This table gathers 10 single layers that contain chlorine and gives the energy above the bulk and band gap of each, as LDA predicts them in CP2K.

\begin{tabular}{lrr}
\hline
crystal & energy above the bulk (J/m²) & band gap (eV) \\
\hline
AlClO & 0.153 & 6.12 \\
Mg2ZnCl6 & 0.152 & 5.20 \\
CdBiClO2 & 0.834 & 3.10 \\
BiClO & 0.374 & 2.53 \\
ZrNCl & 0.148 & 1.90 \\
Bi2PICl2 & 0.259 & 1.07 \\
CuSbPCl & 0.385 & 0.70 \\
Ti2BrN2Cl & 0.166 & 0.50 \\
ZrCl & 0.204 & 0.00 \\
YZrCl2 & 0.197 & 0.00 \\
\hline
\end{tabular}

The mean band gap reaches 3.92 eV in the 3 crystals that contain oxygen and 1.34 eV in the remaining crystals. This set of crystals reveals no clear connection between the band gap and the energy above the bulk.